### Data for crystals that contain boron: calculated minimum direct gap and electronic permittivity

We calculated the minimum direct gap and electronic permittivity of 9 crystals that contain boron with PBE. The calculations were run in Quantum ESPRESSO, and the results are collected in the table below. All structures were first relaxed with PBEsol. Only then were the listed properties calculated, with a different method. The mean atomic mass is not a result of the calculations. It follows directly from the chemical formula.

\begin{tabular}{lrrrr}
\hline
crystal & structure & mean atomic mass (u) & minimum direct gap (eV) & electronic relative permittivity \\
\hline
AlBO3 & R-3c & 17 & 6.037 & 3.18 \\
GaBO3 & R-3c & 26 & 4.253 & 3.72 \\
BN & wurtzite & 12 & 8.361 & 4.54 \\
AlBN2 & P-4m2 & 16 & 3.090 & 4.81 \\
Al3BN4 & P-43m & 18 & 3.373 & 4.84 \\
AlBN2 & P3m1 & 16 & 5.061 & 4.84 \\
ScBN2 & P3m1 & 21 & 2.011 & 7.58 \\
BP & zinc blende & 21 & 3.427 & 9.11 \\
BSb & wurtzite & 66 & 1.343 & 10.94 \\
\hline
\end{tabular}

As a rule, crystals with a larger minimum direct gap have a lower electronic permittivity, though the tendency is not strict. One exception is BP. Its minimum direct gap is larger than that of AlBN2 (P-4m2) (3.427 eV against 3.090 eV), yet its electronic permittivity is higher (9.11 against 4.81).

Al3BN4 and BP have nearly the same minimum direct gap (3.373 eV and 3.427 eV), but clearly different electronic permittivities: 4.84 and 9.11. The minimum direct gap ranges from 1.343 eV for BSb to 8.361 eV for BN.